Here are Fermi velocity and density of states near the Fermi level for 14 crystals of space group P2/m. None of these are measured. They were calculated with r2SCAN in VASP. Before these calculations, the structures had been relaxed with PBE. The mean atomic mass does not depend on the method. It follows from the formula.

| crystal | mean Fermi velocity (×10⁵ m/s) | DOS within 0.2 eV of the Fermi level (states/eV per atom) | mean atomic mass (u) |
|---|---|---|---|
| Ti2RuMo | 3.705 | 1.04 | 73 |
| Fe2CoPt | 3.299 | 0.80 | 91 |
| Fe2CoPd | 3.373 | 0.78 | 69 |
| MnFe2Ni | 2.983 | 0.74 | 56 |
| Cu2AgIr | 3.880 | 0.73 | 107 |
| TaRe2Mo | 5.606 | 0.72 | 162 |
| Fe2CoNi | 3.651 | 0.71 | 57 |
| TaVRe2 | 5.792 | 0.52 | 151 |
| NiCu2Ag | 5.079 | 0.51 | 73 |
| TaNbRe2 | 6.638 | 0.50 | 162 |
| TiTaRe2 | 5.363 | 0.49 | 150 |
| W3Mo | 7.868 | 0.44 | 162 |
| TaWMo2 | 7.699 | 0.38 | 139 |
| AlCu2Ag | 9.464 | 0.28 | 65 |

Sort the crystals by Fermi velocity. The density of states near the Fermi level then mostly falls along the list. So a higher Fermi velocity tends to go with a lower density of states near the Fermi level. Ti2RuMo and MnFe2Ni are one exception. The Fermi velocity of Ti2RuMo is higher (3.705 ×10⁵ m/s against 2.983 ×10⁵ m/s). But its density of states near the Fermi level is higher (1.04 states/eV per atom against 0.74 states/eV per atom).